# Change in volume per atom, density of states near the Fermi level and distance to the site's neighbours for a set of point defects in crystals that contain indium

This section reports change in volume per atom, density of states near the Fermi level and distance to the site's neighbours of 16 point defects in crystals that contain indium, computed with r2SCAN in the unnamed plane-wave code.

| crystal | crystal structure | defect | change in volume (%) | DOS within 0.4 eV of the Fermi level (states/eV per atom) | mean distance to neighbours (Å) |
|---|---|---|---|---|---|
| In2NiAu | C2/m | 11.1% Pt | 1.0 | 0.4 | 2.78 |
| In2Pt | antifluorite | 3.85% Ga | -0.8 | 0.4 | 2.65 |
| GaIn2Sb3 | P3m1 | Mg-doped, cell of 24 atoms | 0.9 | 0.2 | 2.80 |
| InNi | CsCl type | Cd-doped, cell of 32 atoms | -0.2 | 0.5 | 2.73 |
| InRh | CsCl type | Cd-doped, cell of 32 atoms | -0.2 | 0.4 | 2.81 |
| Ti2InN | P6_3/mmc | Ga-doped, cell of 32 atoms | -1.2 | 0.5 | 2.99 |
| Th3In5 | Cmcm | Pb-doped, cell of 32 atoms | 0.3 | 0.5 | 3.30 |
| Sc3InN | Pm-3m | C-doped, cell of 40 atoms | 0.7 | 0.4 | 2.24 |
| GaIn3Sb2As2 | Pm | 25% Sn | -0.3 | 0.4 | 2.89 |
| In2Ni3Se2 | R-3m | Fe-doped, cell of 28 atoms | 1.1 | 0.4 | 2.33 |
| GaInTe2 | P4/mmm | 25% Pb | 2.4 | 0.4 | 3.13 |
| InAs | rock salt | P-doped, cell of 32 atoms | -0.6 | 0.5 | 2.78 |
| In3Pd2 | P-3m1 | Co-doped, cell of 30 atoms | -1.1 | 0.3 | 2.83 |
| LuInAu2 | Heusler | Pd-doped, cell of 32 atoms | -0.5 | 0.4 | 2.94 |
| GaIn3GeTe5 | Imm2 | Bi-doped, cell of 30 atoms | 0.1 | 0.4 | 3.02 |
| BaIn9Ir2 | P6/mmm | Ru-doped, cell of 24 atoms | -0.3 | 0.2 | 2.78 |

No clear relation between the distance to the site's neighbours and the density of states near the Fermi level is apparent in this table. Splitting the table by whether the crystals contain nickel gives mean distances to the site's neighbours of 2.61 Å for those 3 crystals and 2.86 Å for the others. Pb-doped Th3In5 has the largest distance to the site's neighbours in this set (3.30 Å). The smallest value is that of C-doped Sc3InN (2.24 Å).